## Table of defect formation energy, maximum shift of a host atom and outward shift of the neighbours for point defects in crystals that contain tellurium

We ran PET-MAD-S 1.6+D3(BJ) calculations in UPET for 16 point defects in crystals that contain tellurium, and the table gives their defect formation energy, maximum shift of a host atom and outward shift of the neighbours.

```
crystal,crystal structure,defect,defect formation energy (eV),max. shift of a host atom (Å),mean outward shift of neighbours (Å)
ZnHg4Te5,R3m,"Te vacancy (site 4 of 5), cell of 29 atoms",2.215,2.44,-0.14
Ga2TeSe,P3m1,"Ga vacancy (site 4 of 8), cell of 47 atoms",1.892,1.41,-0.33
Zn4TeSe2S,P3m1,"Te vacancy, cell of 31 atoms",2.931,0.68,-0.35
Sb6Te4Se4S,Cm,"Se vacancy (3-fold site), cell of 29 atoms",1.661,0.63,-0.22
Bi3SbTe6,–,"Te vacancy (site 1 of 6), sheet, cell of 19 atoms",1.526,0.33,-0.14
Al4TeSe2S,P3m1,"Se vacancy (site 1 of 2), cell of 31 atoms",3.937,0.28,-0.27
In2TeSe,P3m1,"Se vacancy (site 1 of 2), cell of 31 atoms",3.073,0.23,-0.23
W2TeS3,P3m1,"W vacancy (next to 3 S and 3 Te), cell of 23 atoms",2.616,0.21,-0.02
WMoTeSe3,P3m1,"Te-on-Mo antisite, cell of 24 atoms",4.940,0.16,0.15
Ga5In3Te3Se5,P3m1,"In-on-Ga antisite (site 2 of 5), cell of 48 atoms",-0.100,0.15,0.15
BiSbTe2S,R3m,"Sb-on-S antisite, cell of 35 atoms",1.528,0.14,0.06
YTeF,R-3m,"Y vacancy (next to 6 Te), cell of 23 atoms",6.246,0.10,-0.09
Bi4Te3Se3,R3m,"Se vacancy (site 1 of 3), cell of 29 atoms",2.235,0.10,-0.05
BiSb3Te3Se3,Pm,"Se-on-Te antisite (next to 2 Bi and 1 Sb), cell of 40 atoms",-0.216,0.05,-0.02
WTeS,P-3m1,"Te vacancy, −2.25% biaxial strain in the (0001) plane, cell of 23 atoms",1.533,0.05,-0.04
ZnCd2HgTe4,P3m1,"Hg-on-Cd antisite (site 2 of 2), cell of 32 atoms",0.719,0.03,0.01
```

Crystals with a larger maximum shift of a host atom mostly have a smaller outward shift of the neighbours. The Te-on-Mo antisite in WMoTeSe3 and the Te vacancy in WTeS go against this. The maximum shift of a host atom is 0.16 Å for the Te-on-Mo antisite in WMoTeSe3 and 0.05 Å for the Te vacancy in WTeS, while the outward shift of the neighbours is 0.15 Å for the Te-on-Mo antisite in WMoTeSe3 and −0.04 Å for the Te vacancy in WTeS, so the Te-on-Mo antisite in WMoTeSe3 has the larger outward shift of the neighbours despite its larger maximum shift of a host atom.

Another case that does not fit is the In-on-Ga antisite in Ga5In3Te3Se5 compared with the Se-on-Te antisite in BiSb3Te3Se3. With 0.15 Å, the In-on-Ga antisite in Ga5In3Te3Se5 has a larger maximum shift of a host atom than the Se-on-Te antisite in BiSb3Te3Se3 with 0.05 Å, and still the outward shift of the neighbours of the In-on-Ga antisite in Ga5In3Te3Se5 (0.15 Å) is larger than that of the Se-on-Te antisite in BiSb3Te3Se3 (−0.02 Å). A mean outward shift of the neighbours of 0.03 Å holds for the 3 crystals that contain tungsten, compared with −0.12 Å for the others.